Crystals with the bcc structure: calculated volume per atom and density of states near the Fermi level

We report the volume per atom and density of states near the Fermi level of 11 crystals with the bcc structure. Each value was calculated with optB88-vdW, as implemented in SIESTA.

```
crystal	volume per atom (Å³)	DOS within 0.2 eV of the Fermi level (states/eV per atom)
Na	35.642	0.43
Li	19.756	0.47
Ta	18.143	1.36
Nb	18.061	1.55
Ag	17.952	0.28
Au	17.909	0.28
Pt	15.954	1.02
Mo	15.872	0.64
Ru	14.368	2.09
Cu	11.905	0.30
Fe	11.276	0.95
```

The volume per atom and the density of states near the Fermi level show no clear relation in this set. Nb and Au have nearly the same volume per atom (18.061 Å³ and 17.909 Å³) but clearly different values of the density of states near the Fermi level (1.55 states/eV per atom and 0.28 states/eV per atom). The volume per atom spans from 11.276 Å³ for Fe to 35.642 Å³ for Na.